Below are 12 crystals that contain iridium. The volume per atom and density shown for them are optB86b-vdW results from VASP 6.6.1. One column is different. The mean atomic mass comes from the formula, not from the calculations.

<table>
<tr><th>crystal</th><th>structure</th><th>volume per atom (Å³)</th><th>mean atomic mass (u)</th><th>density (g/cm³)</th></tr>
<tr><td>Li2GaIr</td><td>F-43m</td><td>13.281</td><td>69.0</td><td>8.621</td></tr>
<tr><td>Li2ZnIr</td><td>F-43m</td><td>13.327</td><td>67.9</td><td>8.457</td></tr>
<tr><td>NiIrGe2</td><td>Pmc2_1</td><td>14.798</td><td>99.0</td><td>11.114</td></tr>
<tr><td>ScIr3</td><td>Cu3Au type</td><td>15.121</td><td>155.4</td><td>17.066</td></tr>
<tr><td>Ir4SiGe</td><td>R-3m</td><td>15.430</td><td>144.9</td><td>15.597</td></tr>
<tr><td>AgIrW2</td><td>Pmm2</td><td>15.438</td><td>166.9</td><td>17.956</td></tr>
<tr><td>NbIr</td><td>P4/mmm</td><td>15.843</td><td>142.6</td><td>14.942</td></tr>
<tr><td>IrGe</td><td>Pnma</td><td>15.961</td><td>132.4</td><td>13.777</td></tr>
<tr><td>CaIr2</td><td>cubic Laves</td><td>17.844</td><td>141.5</td><td>13.168</td></tr>
<tr><td>YIr2</td><td>cubic Laves</td><td>17.878</td><td>157.8</td><td>14.655</td></tr>
<tr><td>LaIr2</td><td>cubic Laves</td><td>19.017</td><td>174.5</td><td>15.232</td></tr>
<tr><td>SrIr2</td><td>cubic Laves</td><td>19.042</td><td>157.4</td><td>13.721</td></tr>
</table>

In the table, SrIr2 has the largest volume per atom. That value is 19.042 Å³. At the other end sits Li2GaIr, with 13.281 Å³. Now compare the volume per atom with the mean atomic mass. Crystals whose volume per atom is larger mostly have a higher mean atomic mass too. This is a tendency, not a strict rule. Compare IrGe with ScIr3. The volume per atom is 15.961 Å³ for IrGe and 15.121 Å³ for ScIr3. The mean atomic mass is 132.4 u for IrGe and 155.4 u for ScIr3. So here the trend breaks, since the mean atomic mass of IrGe is lower.